**Band gap and effective hole mass for a set of crystals of space group R3m**

The table lists the band gap and effective hole mass of 6 crystals of space group R3m, as calculated with PBEsol in Quantum ESPRESSO 7.5. The mean atomic mass is not a result of the calculations but follows from the chemical formula.

| crystal | band gap (eV) | mean atomic mass (u) | hole mass (mₑ) |
|---|---|---|---|
| MgCd3HgS5 | 0.617 | 72.2 | 0.26 |
| Hf2NiPtSn2 | 0.597 | 141.4 | 0.52 |
| Al2GaInN4 | 1.016 | 36.8 | 0.53 |
| Sc2In2BN5 | 0.885 | 40.0 | 0.70 |
| TiSi2N4 | 1.597 | 22.9 | 1.02 |
| CaTi2PbO6 | 2.432 | 43.9 | 1.08 |

- With 2.432 eV, the band gap of CaTi2PbO6 is the largest in the table. That of Hf2NiPtSn2, 0.597 eV, is the smallest.
- In most cases, the effective hole mass is larger where the band gap is larger.
- One departure is seen for MgCd3HgS5, whose band gap of 0.617 eV is larger than the 0.597 eV of Hf2NiPtSn2, while its effective hole mass of 0.26 mₑ is smaller than the 0.52 mₑ of Hf2NiPtSn2.

The band gaps given by PBEsol tend to be smaller than measured ones.